### Computed maximum zone-centre phonon frequency without LO shift and band gap of crystals that contain tin

The table lists 19 crystals that contain tin with their maximum zone-centre phonon frequency without LO shift and band gap, calculated with LDA in the unnamed code.

```
crystal,"max. phonon at Γ, no LO shift (cm⁻¹)",band gap (eV)
InNi4Sn2Sb (I4/mmm),213.25,0.00
ScPdSn (half-Heusler),215.03,0.00
SnSe2 (Fd-3m),233.10,0.00
InCo4Sn2Sb (I4/mmm),245.09,0.00
Ge3Sn (P3m1),273.99,0.00
SnS2 (Fd-3m),318.98,0.91
ZrSiGe4Sn2 (Pm),345.48,0.00
SnS2 (I-42d),346.50,1.42
SiGe2Sn (P3m1),355.45,0.00
SnC (zinc blende),566.02,0.95
HfSnO4 (P4/mmm),671.09,0.77
SiSn3C4 (P-43m),706.09,1.71
Si3Ge3Sn2C2 (R3m),722.41,0.00
SrCaSn2O6 (I-42m),772.44,2.38
Si3SnC4 (P-43m),800.72,1.75
Sr2HfSnO6 (I4/m),809.94,4.43
SrCaTiSnO6 (Pmm2),834.64,3.19
SrCaTi4Sn2O12 (I4/mmm),853.96,1.30
SiGe2SnO8 (Cmm2),856.42,2.06
```

SiGe2SnO8 has the highest maximum zone-centre phonon frequency without LO shift in the table, 856.42 cm⁻¹, and InNi4Sn2Sb the lowest, 213.25 cm⁻¹. Crystals with a larger band gap mostly have a higher maximum zone-centre phonon frequency without LO shift as well. SnS2 (Fd-3m) and Si3Ge3Sn2C2 go against this tendency: SnS2 (Fd-3m) has the larger band gap (0.91 eV against 0.00 eV), yet its maximum zone-centre phonon frequency without LO shift, 318.98 cm⁻¹, is lower than that of Si3Ge3Sn2C2, 722.41 cm⁻¹. SrCaSn2O6 and SrCaTi4Sn2O12 form a further exception: SrCaSn2O6 has the larger band gap (2.38 eV against 1.30 eV), yet its maximum zone-centre phonon frequency without LO shift of 772.44 cm⁻¹ is lower than the 853.96 cm⁻¹ of SrCaTi4Sn2O12. Averaged over the 6 crystals that contain oxygen, the maximum zone-centre phonon frequency without LO shift is 799.75 cm⁻¹. For the remaining crystals the mean is 410.93 cm⁻¹.